The table gives band gaps for 6 crystals of space group Imm2 that contain oxygen, calculated with LDA in CP2K. Geometries come from an earlier relaxation with PBEsol. Unlike the other columns, mean atomic mass follows from the formula alone.

| crystal | mean atomic mass (u) | band gap (eV) |
|---|---|---|
| Ti2SO | 36 | 0.00 |
| Zn6CdO7 | 44 | 0.33 |
| AlInCu2O4 | 42 | 0.92 |
| MgZn2O3 | 34 | 1.33 |
| Mg2Zn2SiGeO8 | 29 | 2.39 |
| LaScAl2O6 | 33 | 3.67 |

As a rule, though with exceptions, a crystal with a higher mean atomic mass here has a smaller band gap. Zn6CdO7 and Ti2SO are an exception. The mean atomic mass of Zn6CdO7, 44 u, exceeds that of Ti2SO, 36 u, yet the band gap of Zn6CdO7 is larger: 0.33 eV against 0.00 eV. LaScAl2O6 has the largest band gap in the table, at 3.67 eV, and Ti2SO the smallest, at 0.00 eV.